Maximum gap near the Fermi level, maximum shift of a host atom and defect formation energy for a set of point defects in crystals that contain oxygen

With PBE+D3 in CP2K, the maximum gap near the Fermi level, maximum shift of a host atom and defect formation energy were calculated for 9 point defects in crystals that contain oxygen. The table collects the results.

```
crystal    crystal structure                                     defect  max. gap near the Fermi level (eV)  max. shift of a host atom (Å)  defect formation energy (eV)
SnO2                P4_2/mnm           O interstitial, cell of 25 atoms                                0.53                            0.7                          4.57
SiGeSn2O8                 C2          Ge interstitial, cell of 25 atoms                                1.35                            0.7                          0.70
SiGeO4                    Pc  O vacancy (site 1 of 4), cell of 23 atoms                                4.35                            0.6                          3.59
Si2SnO6                   C2  O vacancy (site 2 of 3), cell of 35 atoms                                2.96                            0.4                          5.05
TeO2                P4_32_12                O vacancy, cell of 23 atoms                                1.31                            0.3                          0.95
SnO                        –         O vacancy, sheet, cell of 35 atoms                                1.36                            0.3                          3.82
GeO2                P4_2/mnm                O vacancy, cell of 23 atoms                                1.12                            0.1                          4.33
MgZn3O4                Pm-3m        Mg-on-Zn antisite, cell of 32 atoms                                1.13                            0.0                         −2.74
La2SO2                 P-3m1                S vacancy, cell of 29 atoms                                2.35                            0.0                          5.13
```

Sorting the entries by defect formation energy does not put them in any recognisable order of maximum shift of a host atom. Averaged over the 3 crystals that contain silicon, the maximum shift of a host atom is 0.6 Å, against 0.2 Å for the rest. Similar defect formation energy (5.05 eV for the O vacancy in Si2SnO6, 5.13 eV for the S vacancy in La2SO2) goes here with a clearly different maximum shift of a host atom (0.4 Å and 0.0 Å). The defects are neutral, and their energies are for atoms exchanged with the pure elements.